## Table of work function, band gap and mean nearest-neighbour distance: films that contain lead

Below are 8 films that contain lead. Their work function, band gap and mean nearest-neighbour distance come from LDA calculations run in CP2K 2026.2.

| crystal | crystal structure | film | work function (eV) | band gap (eV) | mean nearest-neighbour distance (Å) |
|---|---|---|---|---|---|
| La3Pb7(010) | Cmmm | 13.0 Å | 3.5 | 0.0 | 3.297 |
| PbS(110) | rock salt | 6.3 Å | 4.4 | 0.0 | 2.827 |
| Mg2PbSe3(001) | – | 9 Å, Mg at the surface | 5.1 | 0.0 | 2.817 |
| SiGePbC(11-20) | P3m1 | 5.7 Å | 5.0 | 0.0 | 2.037 |
| SiGe2Pb(11-20) | P3m1 | 6.3 Å | 4.9 | 0.0 | 2.456 |
| Sc3Pb2S5(110) | – | 9 Å, Pb at the surface | 3.4 | 0.0 | 2.579 |
| CdNiSnPb(10-10) | – | 7 Å, Pb at the surface | 4.2 | 0.0 | 2.594 |
| SnPb4Se5(010) | R-3m | 6.4 Å | 4.3 | 0.0 | 2.770 |

The mean nearest-neighbour distances do not follow the work functions in any clear way in these data.